# Results for films with (110) faces: electron affinity, ionisation energy and minimum direct gap

The table below lists electron affinity, ionisation energy and minimum direct gap for 9 films with (110) faces, all calculated with HSE06@PBE in GPAW. The geometries were taken as relaxed with r2SCAN, a different method from the one used for these results.

| crystal | crystal structure | film | electron affinity (eV) | ionisation energy (eV) | minimum direct gap (eV) |
|---|---|---|---|---|---|
| C(110) | diamond | 18.9 Å, H-capped | 0.8 | 3.487 | 2.678 |
| TlI(110) | CsCl type | 5.9 Å | 3.4 | 6.002 | 3.014 |
| Ba2YNbO6(110) | Fm-3m | 5.9 Å | 2.5 | 6.157 | 3.726 |
| Cd3SeS2(110) | Cmc2_1 | 6.3 Å | 3.8 | 6.644 | 2.799 |
| LiInO2(110) | I4_1/amd | 6.1 Å | 3.6 | 6.675 | 3.116 |
| MgSe(110) | zinc blende | 10.5 Å | 3.1 | 6.767 | 3.682 |
| Li2SiO3(110) | Cmc2_1 | 9.2 Å | 2.0 | 8.155 | 6.378 |
| Rb2SiF6(110) | Fm-3m | 8.9 Å | 1.2 | 9.864 | 8.633 |
| K2SiF6(110) | Fm-3m | 8.6 Å | 1.2 | 10.093 | 8.884 |

In most cases a higher ionisation energy goes along with a larger minimum direct gap. LiInO2(110) goes against this: its ionisation energy is higher than that of Ba2YNbO6(110) (6.675 eV against 6.157 eV), yet its minimum direct gap is smaller (3.116 eV against 3.726 eV). K2SiF6(110) comes out on top for minimum direct gap with 8.884 eV, while C(110) sits at the bottom with 2.678 eV.